# Calculated band gaps for crystals of space group Pnma that contain selenium

The table below lists the band gaps of 9 crystals of space group Pnma that contain selenium, calculated with PBEsol in VASP 6.6.1. The column for the mean atomic mass is taken from the formula rather than from the calculations.

| crystal | mean atomic mass (u) | band gap (eV) |
|---|---|---|
| Ba2CdSe3 | 104.00 | 1.63 |
| BaFe2Se3 | 80.99 | 0.00 |
| BiSeCl | 107.80 | 1.64 |
| SnSe | 98.84 | 0.00 |
| NaHfCuSe3 | 83.66 | 0.30 |
| FeHSe2 | 53.70 | 0.00 |
| MnSeO3 | 36.38 | 0.92 |
| LaYSe3 | 92.95 | 1.66 |
| SnSeO4 | 43.61 | 2.63 |

The mean atomic mass does not follow the band gap in any clear way here.

With PBEsol, calculated band gaps tend to come out smaller than measured values.